This update covers 14 crystals of space group I4/mmm that contain oxygen, with the band gap, density and formation energy of each calculated with LDA in the unnamed code.

| crystal | band gap (eV) | density (g/cm³) | formation energy (eV/atom) |
|---|---|---|---|
| Bi2SeO2 | 0.48 | 9.9 | −1.1714 |
| Sb2SeO2 | 0.00 | 7.3 | −1.0735 |
| SrCaTi4Pb2O12 | 1.92 | 6.7 | −3.0632 |
| As2SeO2 | 0.00 | 6.4 | −0.7167 |
| BaO2 | 1.93 | 6.1 | −2.2550 |
| SrCaNb4Sn2O12 | 0.00 | 6.1 | −2.6846 |
| Ta2O5 | 1.59 | 5.7 | −2.9517 |
| Ba2SrCaTi4O12 | 1.84 | 5.6 | −3.5092 |
| SrCaZr4Sn2O12 | 2.69 | 5.5 | −3.0967 |
| SrCaTi4Sn2O12 | 1.30 | 5.4 | −3.0208 |
| Ba2Cu3Cl2O4 | 0.00 | 5.0 | −1.7565 |
| P2SeO2 | 0.00 | 4.8 | −0.5474 |
| Sr2Cu3Cl2O4 | 0.00 | 4.7 | −1.7542 |
| Ca2Cu3Cl2O4 | 0.00 | 4.2 | −1.7152 |

- At the top end of the formation energy column is P2SeO2 (−0.5474 eV/atom), and at the bottom end is Ba2SrCaTi4O12 (−3.5092 eV/atom).
- As a rough rule here, the larger the band gap, the lower the formation energy.
- A case that breaks the pattern is Bi2SeO2 next to SrCaNb4Sn2O12. Its band gap is larger, 0.48 eV compared with 0.00 eV, and still its formation energy is higher, −1.1714 eV/atom compared with −2.6846 eV/atom.
- If we take only the 4 crystals that contain selenium, their mean formation energy is −0.8772 eV/atom, while the rest of the table averages −2.5807 eV/atom.
- The series Ca2Cu3Cl2O4 −1.7152 eV/atom, Sr2Cu3Cl2O4 −1.7542 eV/atom, Ba2Cu3Cl2O4 −1.7565 eV/atom changes one element down a group, and the formation energy goes down every time.